### Crystals of space group Cm that contain oxygen: formation energy and volume per atom

This table holds calculated formation energy and volume per atom for 14 crystals of space group Cm that contain oxygen. The calculations used SevenNet-0 as implemented in SevenNet 0.13.0. The mean atomic mass is not a calculated result. It follows from the formula.

```
crystal      formation energy (eV/atom)  volume per atom (Å³)  mean atomic mass (u)
Si3GeO8                           −2.31                 9.305                  23.7
Mg2CuGeO4                         −1.71                10.655                  31.1
ZrHfSi2O8                         −3.00                12.441                  37.8
Zr2HfSiO8                         −3.13                13.273                  43.1
Zr2HfTiO8                         −3.33                13.966                  44.7
MgCd2O3                           −1.55                15.343                  49.5
Hf2TiGeO8                         −2.90                13.326                  50.5
Ga2Cd3SnO8                        −1.35                13.294                  51.7
NaLaZrHfO6                        −3.24                13.692                  52.8
Ba3HfAl2O8                        −2.95                13.838                  55.2
LaYTa2O8                          −3.21                16.272                  59.8
Zr2TiPb3O9                        −2.42                14.444                  66.4
LaAl2Bi5O12                       −1.96                15.397                  71.5
ZrSnPb2O6                         −1.95                14.735                  72.0
```

In most cases, the volume per atom is larger where the mean atomic mass is higher. Ba3HfAl2O8 runs against this: its mean atomic mass is higher than that of MgCd2O3 (55.2 u against 49.5 u), yet its volume per atom is smaller (13.838 Å³ against 15.343 Å³). Ga2Cd3SnO8 compared with Zr2HfTiO8 is an exception too. Although the mean atomic mass of Ga2Cd3SnO8 is higher (51.7 u against 44.7 u), its volume per atom is smaller: 13.294 Å³ against 13.966 Å³.